Effective electron mass, in-plane Young's modulus and effective hole mass of sheets that contain selenium

The effective electron mass, in-plane Young's modulus and effective hole mass given here for 9 sheets that contain selenium are calculated values (r2SCAN, VASP 6.6.1).

```
crystal    electron mass (mₑ)  in-plane Young's modulus (N/m)  hole mass (mₑ)
WSe2                    0.320                          123.68           0.416
InSe                    0.195                           53.10           3.946
Al4TeSeS2               0.441                           76.74           0.256
HgSnSe2                 0.371                           26.61           0.770
W2Se3S                  0.327                          129.37           0.418
ZrSe2                   0.419                           68.15           0.203
Al2TeSe                 0.434                           68.16           0.253
Zr2SeS3                 0.509                           74.96           0.253
HfSeS                   0.688                           79.48           0.229
```

Among the listed crystals, the effective electron mass is largest for HfSeS (0.688 mₑ) and smallest for InSe (0.195 mₑ). For most pairs of crystals in the table, the one with the larger effective hole mass has the smaller effective electron mass. An exception is Zr2SeS3: its effective hole mass is larger than that of ZrSe2 (0.253 mₑ against 0.203 mₑ), yet its effective electron mass is larger (0.509 mₑ against 0.419 mₑ). Likewise, the effective hole mass of HgSnSe2 (0.770 mₑ) is larger than that of WSe2 (0.416 mₑ), while the effective electron mass of HgSnSe2 (0.371 mₑ) is larger than that of WSe2 (0.320 mₑ). The 4 crystals that contain sulfur have a mean effective electron mass of 0.491 mₑ, compared with 0.348 mₑ for the others.